**Maximum atomic spin moment and work function of films with (110) faces that contain cobalt**

Below are maximum atomic spin moment and work function of 19 films with (110) faces that contain cobalt. All values come from PBE calculations in SIESTA. The underlying structures come from a prior relaxation with PBEsol.

<table>
<tr><th>crystal</th><th>crystal structure</th><th>film</th><th>max. spin moment of an atom (μB)</th><th>work function (eV)</th></tr>
<tr><td>Mn2CoNi(110)</td><td>P4/mmm</td><td>8.1 Å</td><td>3.541</td><td>4.42</td></tr>
<tr><td>MnAl2Co(110)</td><td>P4/mmm</td><td>5.9 Å</td><td>3.253</td><td>4.51</td></tr>
<tr><td>Fe2CoPd(110)</td><td>P4/mmm</td><td>5.7 Å</td><td>3.086</td><td>4.48</td></tr>
<tr><td>Fe2CoNi2(110)</td><td>I4/mmm</td><td>7.0 Å</td><td>2.988</td><td>4.34</td></tr>
<tr><td>Fe2CoNi(110)</td><td>P4/mmm</td><td>8.1 Å</td><td>2.974</td><td>4.56</td></tr>
<tr><td>FeCo2Pt(110)</td><td>Pmmm</td><td>6.3 Å</td><td>2.917</td><td>4.83</td></tr>
<tr><td>FeCo(110)</td><td>CsCl type</td><td>9.9 Å</td><td>2.880</td><td>4.65</td></tr>
<tr><td>AlFeCo2(110)</td><td>Heusler</td><td>4.0 Å</td><td>2.766</td><td>4.50</td></tr>
<tr><td>AlFe2Co(110)</td><td>P4/mmm</td><td>7.7 Å</td><td>2.483</td><td>4.40</td></tr>
<tr><td>CoNiPdPt(110)</td><td>P4mm</td><td>5.6 Å</td><td>2.106</td><td>4.77</td></tr>
<tr><td>CoPt(110)</td><td>P4/mmm</td><td>3.8 Å</td><td>2.037</td><td>4.99</td></tr>
<tr><td>CoNiCu(110)</td><td>I4mm</td><td>5.2 Å</td><td>1.911</td><td>4.56</td></tr>
<tr><td>Co2NiPd(110)</td><td>Pmmm</td><td>8.3 Å</td><td>1.866</td><td>4.87</td></tr>
<tr><td>CoAg(110)</td><td>P4/nmm</td><td>5.8 Å</td><td>1.865</td><td>4.33</td></tr>
<tr><td>Co3Pd(110)</td><td>Pmmm</td><td>8.3 Å</td><td>1.847</td><td>4.82</td></tr>
<tr><td>CoRu(110)</td><td>P4/mmm</td><td>10.8 Å</td><td>1.030</td><td>4.56</td></tr>
<tr><td>Ta2CoMo(110)</td><td>Heusler</td><td>6.6 Å</td><td>0.976</td><td>4.30</td></tr>
<tr><td>AlCoCu(110)</td><td>half-Heusler</td><td>3.9 Å</td><td>0.878</td><td>4.12</td></tr>
<tr><td>CoNiSi2(110)</td><td>Pmm2</td><td>4.3 Å</td><td>0.000</td><td>4.77</td></tr>
</table>

Across these crystals, the maximum atomic spin moment gives no clear indication of the work function. The maximum atomic spin moment ranges from 0.000 μB for CoNiSi2(110) to 3.541 μB for Mn2CoNi(110).